### Computed values for crystals of space group Pnnm: mean nearest-neighbour distance, lattice parameter c and lattice parameter b

This table lists the mean nearest-neighbour distance, lattice parameter c and lattice parameter b of 10 crystals of space group Pnnm. All values were calculated with RPBE in VASP.

| crystal | mean nearest-neighbour distance (Å) | c (Å) | b (Å) |
|---|---|---|---|
| RuP2 | 2.292 | 2.913 | 5.9437 |
| RuAs2 | 2.479 | 3.029 | 6.2751 |
| CoAs2 | 2.369 | 3.141 | 5.9414 |
| RuSb2 | 2.665 | 3.245 | 6.7819 |
| PtAs2 | 2.499 | 3.932 | 6.1074 |
| CoCuSn2 | 2.608 | 4.019 | 7.1822 |
| NiCuSn2 | 2.633 | 4.094 | 7.0927 |
| CuPdSn2 | 2.732 | 4.210 | 7.1904 |
| CuAgSn2 | 2.755 | 4.435 | 7.4499 |
| CuAuSn2 | 2.749 | 4.435 | 7.4618 |

A rough rule holds in this set. A larger lattice parameter c tends to come with a larger mean nearest-neighbour distance. Treat it as a tendency only. Here is a case that breaks the rule. CoCuSn2 has a lattice parameter c of 4.019 Å, RuSb2 one of 3.245 Å. So the lattice parameter c is larger for CoCuSn2. Its mean nearest-neighbour distance is 2.608 Å, though, and that is smaller than 2.665 Å for RuSb2.

Here is a simple series: RuP2 2.913 Å, RuAs2 3.029 Å, RuSb2 3.245 Å. Going down the group, the lattice parameter c increases every time. Now group the crystals. Take the 5 that contain copper. Their lattice parameter c averages 4.239 Å. For the rest, the average is 3.252 Å.